# Table of work function and density of states near the Fermi level for films with (110) faces

For 9 films with (110) faces, the work function and density of states near the Fermi level were calculated with PBEsol in Quantum ESPRESSO 7.5 and collected in the table below. Structural relaxation had been carried out earlier with a different method, PBE.

```
crystal	crystal structure	film	work function (eV)	DOS within 0.2 eV of the Fermi level (states/eV per atom)
B3SbP2(110)	–	10 Å, Sb at the surface	4.050	0.18
TiTaNbC3(110)	I4mm	6.7 Å	3.667	0.24
ZrN(110)	rock salt	13.0 Å	2.983	0.45
TaC(110)	rock salt	7.9 Å	4.132	0.48
Mn3Pt5Re2Sb5(110)	–	11 Å, Re at the surface	4.825	0.51
In(110)	bcc	16.2 Å	3.975	0.56
Hf4CuAuPt2(110)	–	9 Å, Au at the surface	4.185	0.85
MnNi2(110)	–	8 Å, Ni at the surface	4.538	1.14
Nb(110)	bcc	18.7 Å	4.632	1.42
```

The table showed a tendency for crystals of larger work function to have a higher density of states near the Fermi level. Compared with ZrN(110), B3SbP2(110) had a larger work function, 4.050 eV against 2.983 eV, but a lower density of states near the Fermi level, 0.18 states/eV per atom against 0.45 states/eV per atom, contrary to the tendency. The density of states near the Fermi level ranged from 0.18 states/eV per atom for B3SbP2(110) to 1.42 states/eV per atom for Nb(110).